**Minimum direct gaps across a set of crystals of space group R-3m**

Using FLEUR MaX-R8.1 with WC, the minimum direct gaps were calculated for 13 crystals of space group R-3m. The table below shows what came out. Before these calculations, the crystal structures had been relaxed with PBEsol. The mean atomic mass in the table comes from the formula of each crystal, not from the calculations.

| crystal | minimum direct gap (eV) | mean atomic mass (u) |
|---|---|---|
| LiAlO2 | 6.502 | 16.5 |
| KNaF2 | 6.169 | 25.0 |
| CsLaCl4 | 4.180 | 68.9 |
| ZrHfO4 | 3.615 | 55.6 |
| Mg2SeS | 2.714 | 39.9 |
| Sc4InN5 | 1.343 | 36.5 |
| RbTlO2 | 1.063 | 80.5 |
| LiInSe2 | 1.012 | 69.9 |
| InAgO2 | 1.000 | 63.7 |
| BaPb3Se2S2 | 0.758 | 122.6 |
| Ga3In2N5 | 0.757 | 50.9 |
| SrPb3Se2S2 | 0.682 | 116.4 |
| CaPb3Se2S2 | 0.602 | 110.5 |

In this table, a higher mean atomic mass mostly comes with a smaller minimum direct gap. We should read this as a tendency, since not every pair of crystals follows it. One exception is given by RbTlO2 and Ga3In2N5, with values of mean atomic mass of 80.5 u and 50.9 u and values of minimum direct gap of 1.063 eV and 0.757 eV. Here the crystal with the higher mean atomic mass, RbTlO2, has the larger minimum direct gap. Looking only at the mean atomic mass, we could hardly tell CsLaCl4 (68.9 u) from LiInSe2 (69.9 u). Their minimum direct gap, however, is clearly different, with 4.180 eV for CsLaCl4 and 1.012 eV for LiInSe2.